Worked example: mean nearest-neighbour distance and density of crystals of space group Cmmm

The table holds calculated mean nearest-neighbour distance and density for 15 crystals of space group Cmmm. The method was PBEsol, and the program was VASP. The mean atomic mass was worked out from the formula. It is not a result of the calculations.

| crystal | mean nearest-neighbour distance (Å) | mean atomic mass (u) | density (g/cm³) |
|---|---|---|---|
| YSc8AlN10 | 2.20 | 31 | 4.523 |
| MnFeNiPt | 2.53 | 91 | 12.281 |
| TiWC | 2.06 | 81 | 10.754 |
| TiNi2PdSi8 | 2.37 | 41 | 4.735 |
| TiCo2Mo | 2.57 | 65 | 8.704 |
| GeTeO4 | 1.96 | 44 | 6.150 |
| Sr2I2O | 2.87 | 89 | 4.957 |
| Zr2HfSn3O9 | 2.12 | 57 | 6.753 |
| La3Sc2TiO9 | 2.09 | 47 | 6.033 |
| NbPF | 2.27 | 48 | 4.966 |
| FeCo2Sn3 | 2.60 | 88 | 8.830 |
| PtPb3S4 | 2.64 | 118 | 8.253 |
| ZrHf2NbO8 | 2.05 | 56 | 7.531 |
| Pb4TeSe3 | 3.06 | 149 | 8.355 |
| NbSi3O8 | 1.85 | 25 | 4.818 |

The mean nearest-neighbour distance ranges from 1.85 Å for NbSi3O8 to 3.06 Å for Pb4TeSe3. As a rule, the mean atomic mass is higher in the crystals whose mean nearest-neighbour distance is larger. The rule is not strict. Not every pair follows the trend. Take TiNi2PdSi8 and TiWC, with a mean nearest-neighbour distance of 2.37 Å and 2.06 Å. The mean atomic mass values are 41 u and 81 u. So the mean atomic mass of TiNi2PdSi8 is lower, against the trend. YSc8AlN10 and ZrHf2NbO8 give a second exception. YSc8AlN10 has the larger mean nearest-neighbour distance, 2.20 Å against 2.05 Å. Yet its mean atomic mass is lower, at 31 u against 56 u for ZrHf2NbO8.